For 7 crystals of space group P3m1, the elastic constant C11 and Young's modulus were calculated with SevenNet-0 using SevenNet 0.13.0. The results are collected in the following table. Mean atomic masses are also listed. They follow from the formula of each crystal rather than from the calculations.

```
crystal,C11 (GPa),Young's modulus (GPa),mean atomic mass (u)
GaIn2As3,76.3,52.24,87
Zn5PbSe6,75.6,38.12,84
In2BAs3,75.3,43.18,78
MgCdSeS,60.6,36.91,62
NbMo2CN2,432.3,285.82,54
MgZn2SeS2,94.2,63.97,50
TaSi3C4,329.7,242.24,39
```

The data suggest that elastic constant C11 and Young's modulus are linked, in the sense that a higher Young's modulus is mostly found together with a higher elastic constant C11. A counterexample is provided by Zn5PbSe6 and In2BAs3. The former has the higher elastic constant C11, 75.6 GPa as opposed to 75.3 GPa, but the lower Young's modulus, 38.12 GPa as opposed to 43.18 GPa. A comparison of group means shows that the 3 crystals that contain selenium average 46.33 GPa in Young's modulus, and the others 155.87 GPa. The Young's modulus ranges from 36.91 GPa for MgCdSeS to 285.82 GPa for NbMo2CN2. Whether all of these crystals can actually be made is not addressed by calculations of this kind. Several exist only on paper.